Point defects in crystals that contain silicon compared by distance to the site's neighbours and change in volume per atom

The table below lists the calculated distance to the site's neighbours and change in volume per atom of 8 point defects in crystals that contain silicon. All values were obtained with SevenNet-l3i5 in SevenNet 0.13.0.

| crystal | crystal structure | defect | mean distance to neighbours (Å) | change in volume (%) |
|---|---|---|---|---|
| TiPdPt2Si4 | Pm | 25% Sb | 2.807 | 8.092 |
| WSi2 | P6_222 | 5.56% As | 2.666 | 1.025 |
| RuSi | CsCl type | In-doped, cell of 32 atoms | 2.660 | 2.095 |
| HfTi3Si4 | Pm | 12.5% As | 2.645 | 0.982 |
| FeSi | P2_13 | Ru-doped, cell of 32 atoms | 2.596 | 1.382 |
| SiBi12O20 | I23 | H-doped, cell of 33 atoms | 2.344 | 0.551 |
| Si2GeC | Cm | 12.5% N | 2.039 | 0.481 |
| SiC | R3m | 12.5% B | 1.780 | −3.864 |

There is a general tendency for the distance to the site's neighbours to be larger in crystals whose change in volume per atom is larger. An exception is found in In-doped RuSi and WSi2 with 5.56% As. The change in volume per atom is 2.095 % for In-doped RuSi and 1.025 % for WSi2 with 5.56% As, so In-doped RuSi has the larger change in volume per atom, while its distance to the site's neighbours, 2.660 Å, is smaller than that of WSi2 with 5.56% As, 2.666 Å. At the upper end of the change in volume per atom column stands TiPdPt2Si4 with 25% Sb with 8.092 %. At the lower end stands SiC with 12.5% B with −3.864 %.